**Calculated formation energy, density and lattice parameter a of crystals of space group R3m that contain phosphorus**

The formation energy, density and lattice parameter a of 8 crystals of space group R3m that contain phosphorus have been calculated with vdW-DF-cx, using SIESTA. The results are collected in the following table. Unlike the other columns, the mean atomic mass follows directly from the formula.

```
crystal    formation energy (eV/atom)  density (g/cm³)  mean atomic mass (u)  a (Å)
In4SbAs2P                       -0.14            5.288                    95   4.39
Hg2PI                           -0.21            7.389                   140   4.37
In2AsP                          -0.17            5.066                    84   4.27
Ga4SbAs2P                       -0.25            4.953                    73   4.10
Al4SbAs2P                       -0.39            3.499                    51   4.10
AlAgPCl                         -0.47            4.309                    50   3.73
Al2PN                           -0.78            2.681                    25   3.48
B4SbAs2P                         0.04            4.918                    43   3.45
```

Where the lattice parameter a is larger, the mean atomic mass is mostly higher too. One exception is given by In4SbAs2P, whose lattice parameter a (4.39 Å) is larger than that of Hg2PI (4.37 Å) while its mean atomic mass (95 u) is lower than that of Hg2PI (140 u). The mean lattice parameter a is 3.77 Å for the 3 crystals that contain aluminium and 4.12 Å for all others. It should be kept in mind that the possibility of making all of these crystals is not shown by such calculations. Some of them exist only on paper.